Crystals of space group P-6m2: density and formation energy

The following 12 crystals of space group P-6m2 were calculated with PBEsol, using VASP 6.6.1. For each crystal the table shows the density and formation energy.

| crystal | density (g/cm³) | formation energy (eV/atom) |
|---|---|---|
| Ag6CS | 8.8 | 0.6645 |
| Hf2V | 12.1 | 0.2090 |
| InAlSb2 | 5.2 | 0.1603 |
| Na4SrCS | 2.3 | 0.1055 |
| Al3Hg | 6.5 | 0.0773 |
| Zn3TlAs2P | 6.5 | -0.0017 |
| LiIn7 | 6.9 | -0.0456 |
| ScBN2 | 3.4 | -0.2384 |
| ZrTiMoC | 7.1 | -0.2565 |
| RbAl6Au4 | 8.5 | -0.3792 |
| Y2AlP3 | 4.0 | -1.0124 |
| In2CdSnO6 | 6.7 | -1.3704 |

For this set of crystals, the formation energy does not follow the density in any obvious way. The formation energy is highest for Ag6CS (0.6645 eV/atom) and lowest for In2CdSnO6 (-1.3704 eV/atom).